Below are the maximum gap near the Fermi level and defect formation energy for 10 point defects in crystals that contain aluminium. All values were calculated with LDA using CP2K 2026.2.

| crystal | crystal structure | defect | max. gap near the Fermi level (eV) | defect formation energy (eV) |
|---|---|---|---|---|
| AlSb | zinc blende | Sb vacancy, cell of 31 atoms | 0.547 | 3.9 |
| Al2GaInS6 | R3 | Al vacancy (site 2 of 2), cell of 29 atoms | 1.307 | 5.9 |
| GaAl3N4 | P-43m | Al vacancy, cell of 31 atoms | 2.625 | 9.8 |
| Al2InN3 | Cm | N vacancy (site 1 of 6), cell of 35 atoms | 2.447 | 3.5 |
| Ga3AlN4 | Cmm2 | Al vacancy, +1% biaxial strain in the (110) plane, cell of 31 atoms | 1.748 | 9.7 |
| Al2GaInSe6 | R3 | Se vacancy (site 1 of 2), cell of 29 atoms | 0.646 | 2.1 |
| Al2In3As4P | R3m | P-on-As antisite (next to 1 Al and 3 In), cell of 30 atoms | 0.457 | -0.2 |
| ScAlN2 | R-3m | Al-on-Sc antisite, +2% biaxial strain in the (0001) plane, cell of 32 atoms | 0.611 | 2.0 |
| Al2GaInO6 | Cm | In-on-Al antisite (site 2 of 2), cell of 30 atoms | 2.574 | 4.5 |
| Al2AsP | R3m | As interstitial, cell of 53 atoms | 0.737 | 3.3 |

Of all the crystals listed, the Al vacancy in GaAl3N4 has the largest maximum gap near the Fermi level (2.625 eV) and the P-on-As antisite in Al2In3As4P the smallest (0.457 eV). On the whole, the defect formation energy is higher where the maximum gap near the Fermi level is larger. Compare the N vacancy in Al2InN3 with the Al vacancy in Al2GaInS6. The maximum gap near the Fermi level of the N vacancy in Al2InN3 is larger (2.447 eV against 1.307 eV), while its defect formation energy is lower (3.5 eV against 5.9 eV). A second exception involves the Se vacancy in Al2GaInSe6 and the Sb vacancy in AlSb. The Se vacancy in Al2GaInSe6 has the larger maximum gap near the Fermi level (0.646 eV against 0.547 eV), yet its defect formation energy of 2.1 eV is lower than the 3.9 eV found for the Sb vacancy in AlSb. The Al vacancy in GaAl3N4 and the In-on-Al antisite in Al2GaInO6 have nearly the same maximum gap near the Fermi level (2.625 eV and 2.574 eV), but clearly different values of defect formation energy: 9.8 eV and 4.5 eV.

Defect energies in this section assume neutral defects and atoms exchanged with the pure elements.